# Results for minimum direct gap and electron affinity of films with (11-20) faces

Below, 10 films with (11-20) faces are listed together with their minimum direct gap and electron affinity, which were obtained from HSE06 calculations in VASP. Before the values were calculated, the structures were relaxed with r2SCAN.

\begin{tabular}{lrrrr}
\hline
crystal & crystal structure & film & minimum direct gap (eV) & electron affinity (eV) \\
\hline
Al2PN(11-20) & R3m & 5.2 Å & 1.703 & 4.025 \\
KBrO3(11-20) & R3m & 8.9 Å & 5.859 & 1.782 \\
HgCdTe2(11-20) & P3m1 & 9.2 Å & 1.819 & 3.880 \\
Al3SbAs2(11-20) & P3m1 & 10.3 Å & 1.488 & 4.243 \\
ZnCd4Te4Se(11-20) & R3m & 6.7 Å & 2.278 & 3.551 \\
ScAlN2(11-20) & R3m & 11.5 Å & 2.920 & 1.860 \\
Al4Sb3As(11-20) & R3m & 6.4 Å & 0.758 & 4.743 \\
Si(11-20) & R-3 & 7.0 Å, H-capped & 2.102 & 3.320 \\
LiTaO3(11-20) & R3c & 7.8 Å & 4.615 & 3.503 \\
LaSeF(11-20) & P6\_3/mmc & 8.4 Å & 3.007 & 2.522 \\
\hline
\end{tabular}

Where the electron affinity is larger, the minimum direct gap is mostly smaller. An exception is found in LiTaO3(11-20) and ScAlN2(11-20): the electron affinity of LiTaO3(11-20) is larger (3.503 eV against 1.860 eV), yet its minimum direct gap is larger (4.615 eV against 2.920 eV). Of all entries, Al4Sb3As(11-20) has the largest electron affinity, at 4.743 eV, while KBrO3(11-20) has the smallest, at 1.782 eV. The electron affinity is nearly the same for ZnCd4Te4Se(11-20) (3.551 eV) and LiTaO3(11-20) (3.503 eV), but the minimum direct gap differs clearly: 2.278 eV against 4.615 eV.